### Results for crystals that contain tellurium: density and Young's modulus

For 8 crystals that contain tellurium, the following table gives the density and Young's modulus as calculated with PBEsol in GPAW 26.7.0.

| crystal | density (g/cm³) | Young's modulus (GPa) |
|---|---|---|
| Mg3CdTe4 (P-43m) | 4.318 | 33.01 |
| Mg3Ag2Te4 (P-43m) | 4.895 | 29.52 |
| BeTe (zinc blende) | 5.140 | 99.44 |
| Cd4TeSeS2 (I-4) | 5.431 | 44.21 |
| AlCd2CuTe4 (I-42m) | 5.682 | 49.78 |
| Ge2TeSe (Pm) | 6.046 | 76.89 |
| FeTeSe (Pmn2_1) | 8.009 | 215.44 |
| RhTe (NiAs type) | 9.807 | 105.44 |

RhTe has the highest density in the table, 9.807 g/cm³, and Mg3CdTe4 has the lowest, 4.318 g/cm³. Where the density is higher, the Young's modulus is mostly higher too.

An exception is AlCd2CuTe4: its density of 5.682 g/cm³ is higher than that of BeTe (5.140 g/cm³), while its Young's modulus of 49.78 GPa is lower than that of BeTe (99.44 GPa). The 3 crystals that contain cadmium have a mean density of 5.144 g/cm³, the others a mean of 6.779 g/cm³.